# Calculated band gaps for crystals of three elements

Listed below are the band gaps of 9 crystals of three elements, as calculated with PBEsol0 in PySCF. The structures used here come from an earlier relaxation with LDA. Keep in mind that the mean atomic mass comes from the chemical formula, not from the calculations.

| crystal | structure | mean atomic mass (u) | band gap (eV) |
|---|---|---|---|
| Al2SbAs | P3m1 | 62.7 | 1.8 |
| Al2SbAs | R3m | 62.7 | 1.8 |
| ZnCd3S4 | P-43m | 66.4 | 2.9 |
| Cd2TeSe | P-4m2 | 107.8 | 1.8 |
| In2CdTe4 | I-4 | 121.8 | 2.1 |
| Cd3HgTe4 | P-43m | 131.0 | 1.8 |
| In2HgTe4 | I-4 | 134.4 | 1.7 |
| HgCdTe2 | P-4m2 | 142.1 | 1.4 |
| CdHg3Te4 | P-43m | 153.1 | 1.0 |

The band gap is largest for ZnCd3S4 (2.9 eV) and smallest for CdHg3Te4 (1.0 eV). In most cases, the crystal with the larger band gap has the lower mean atomic mass. An exception: In2CdTe4 has a band gap of 2.1 eV and Al2SbAs (P3m1) one of 1.8 eV, so the band gap of In2CdTe4 is larger. Even so, the mean atomic mass of In2CdTe4 (121.8 u) is higher than that of Al2SbAs (P3m1) (62.7 u). The mean band gap is 1.5 eV for the 4 crystals that contain mercury and 2.1 eV for all others.